Runs with PET-OMat-S in UPET give the formation energy and mean nearest-neighbour distance of 10 crystals that contain cobalt shown below.

```
crystal      structure  formation energy (eV/atom)  mean nearest-neighbour distance (Å)
Co3NiB2           Fmm2                     -0.2464                                2.121
CoMoSi4           R-3m                     -0.2398                                2.327
Co3Ge2Se2         R-3m                     -0.1015                                2.378
AlFe2Co         P4/mmm                     -0.2087                                2.513
Zr4Co7Ge6        Im-3m                     -0.6016                                2.523
TiMn2Co4Sb      P4/mmm                     -0.2010                                2.550
CoNiPdPt          Cmmm                      0.0132                                2.561
Co2NiAuSn4        P2/m                     -0.1172                                2.593
Co3NiSn2          Amm2                      0.0940                                2.594
CoPd3       Cu3Au type                      0.0372                                2.731
```

A higher formation energy mostly goes with a larger mean nearest-neighbour distance. Compare CoMoSi4 with Zr4Co7Ge6: the formation energy of CoMoSi4 is higher at -0.2398 eV/atom (against -0.6016 eV/atom), but its mean nearest-neighbour distance of 2.327 Å is smaller than the 2.523 Å of Zr4Co7Ge6. The formation energy ranges from -0.6016 eV/atom for Zr4Co7Ge6 to 0.0940 eV/atom for Co3NiSn2.